# Outward shift of the neighbours and maximum shift of a host atom of mercury vacancies

This section looks at 19 mercury vacancies. For each of them, the outward shift of the neighbours and maximum shift of a host atom were calculated with Stillinger-Weber, using LAMMPS 22 Jul 2025.

```
crystal      crystal structure                                                defect  mean outward shift of neighbours (Å)  max. shift of a host atom (Å)
CdHg3Te4                   R3m            Hg vacancy (site 1 of 3), cell of 31 atoms                                -0.577                            0.6
HgCdTe2                    R3m                          Hg vacancy, cell of 27 atoms                                -0.573                            0.6
ZnCd2Hg3Te6               P3m1            Hg vacancy (site 3 of 3), cell of 35 atoms                                -0.573                            0.6
Cd2HgTe3                 I-4m2                          Hg vacancy, cell of 29 atoms                                -0.570                            0.6
Hg3Te2S                   P3m1           Hg vacancy (next to 4 Te), cell of 23 atoms                                -0.553                            0.7
ZnCdHgSe3                 Imm2                          Hg vacancy, cell of 29 atoms                                -0.526                            0.5
Zn3Hg2S5                   R3m            Hg vacancy (site 1 of 2), cell of 29 atoms                                -0.493                            0.6
ZnHgS2                     R3m            Hg vacancy (site 1 of 2), cell of 31 atoms                                -0.493                            0.6
Zn2CdHgS4                  R3m                          Hg vacancy, cell of 31 atoms                                -0.488                            0.5
Hg6Te5Se                  P3m1            Hg vacancy (site 2 of 6), cell of 35 atoms                                -0.416                            0.6
ZnHgSeS                   P3m1   Hg vacancy (next to 3 S and 1 Se), cell of 31 atoms                                -0.352                            0.5
Hg5Te2S3                   R3m            Hg vacancy (site 5 of 5), cell of 29 atoms                                -0.325                            0.5
Hg2TeS                  P6_3mc   Hg vacancy (next to 1 S and 3 Te), cell of 31 atoms                                -0.315                            0.5
Zn3Hg3TeSe5               P3m1  Hg vacancy (next to 1 Se and 3 Te), cell of 35 atoms                                -0.304                            0.4
Cd3HgTe2SeS                 Cm                          Hg vacancy, cell of 31 atoms                                -0.138                            0.4
CdHgS2                   P-4m2                          Hg vacancy, cell of 31 atoms                                -0.004                            0.0
ZnHgTeS                    R3m                          Hg vacancy, cell of 27 atoms                                 0.045                            0.1
Cd3Hg3Se4S2               P3m1            Hg vacancy (site 1 of 3), cell of 35 atoms                                 0.053                            0.1
CdHgTeSe                  P3m1                          Hg vacancy, cell of 35 atoms                                 0.087                            0.1
```

The Hg vacancy in CdHgTeSe has the largest outward shift of the neighbours in the table (0.087 Å), while the smallest outward shift of the neighbours belongs to the Hg vacancy in CdHg3Te4 (-0.577 Å). The outward shift of the neighbours and the maximum shift of a host atom tend to move in opposite directions, so a larger outward shift of the neighbours usually comes with a smaller maximum shift of a host atom. An exception is the Hg vacancy in Hg3Te2S: its outward shift of the neighbours is larger than that of the Hg vacancy in CdHg3Te4 (-0.553 Å against -0.577 Å), yet its maximum shift of a host atom is larger (0.7 Å against 0.6 Å).